## Single layers: minimum direct gap, electron affinity and ionisation energy

The table lists the minimum direct gap, electron affinity and ionisation energy of 8 single layers, calculated with LDA in VASP 6.6.1. The crystal structures were relaxed beforehand with PBE, a different method from the one used for these values.

| crystal | minimum direct gap (eV) | electron affinity (eV) | ionisation energy (eV) |
|---|---|---|---|
| ZnHgCl4 | 2.35 | 5.3 | 7.661 |
| ZnHgI4 | 1.88 | 4.6 | 6.482 |
| Sc2SnTe4 | 0.95 | 4.8 | 5.377 |
| ZnSn2O3 | 2.05 | 3.3 | 5.163 |
| MoO3 | 2.72 | 7.0 | 8.807 |
| MoS3 | 1.31 | 5.6 | 6.682 |
| SnBi2Te4 | 1.00 | 4.7 | 5.382 |
| MgSn2O3 | 2.14 | 3.0 | 4.987 |

Of all the crystals listed, MoO3 has the highest ionisation energy (8.807 eV) and MgSn2O3 the lowest (4.987 eV). A higher ionisation energy mostly goes with a larger electron affinity in this table. Compare ZnHgI4 with Sc2SnTe4. The ionisation energy of ZnHgI4 is higher (6.482 eV against 5.377 eV), while its electron affinity is smaller (4.6 eV against 4.8 eV). A mean ionisation energy of 5.227 eV is found for the 4 crystals that contain tin, and one of 7.408 eV for the others.